### Calculated density and effective electron mass across crystals of three elements

We calculated the density and effective electron mass of 11 crystals of three elements. The method was rev-vdW-DF2, and the program was VASP 6.6.1. The results fill the table below.

| crystal | density (g/cm³) | electron mass (mₑ) |
|---|---|---|
| NbI2Cl2 (Immm) | 4.66 | 1.415 |
| WMoO6 (Pmc2_1) | 6.13 | 0.798 |
| BaTiO3 (P4mm) | 5.93 | 0.618 |
| Mg3Sn5O8 (P4mm) | 4.67 | 0.599 |
| CdPb3O4 (P4mm) | 8.61 | 0.500 |
| MgPbS2 (P3m1) | 4.36 | 0.491 |
| BiSbS4 (Cm) | 5.38 | 0.399 |
| MgHfO3 (P4mm) | 6.10 | 0.396 |
| Mg3ICl5 (P31m) | 2.79 | 0.353 |
| PbZrO3 (P4mm) | 7.85 | 0.331 |
| ScSbO3 (P4mm) | 5.10 | 0.311 |

The effective electron mass ranges from 0.311 mₑ for ScSbO3 up to 1.415 mₑ for NbI2Cl2. The effective electron mass and the density show no clear link in this table. Similar effective electron mass does not mean similar density. CdPb3O4 and MgPbS2 show this, with an effective electron mass of 0.500 mₑ and 0.491 mₑ but a density of 8.61 g/cm³ and 4.36 g/cm³.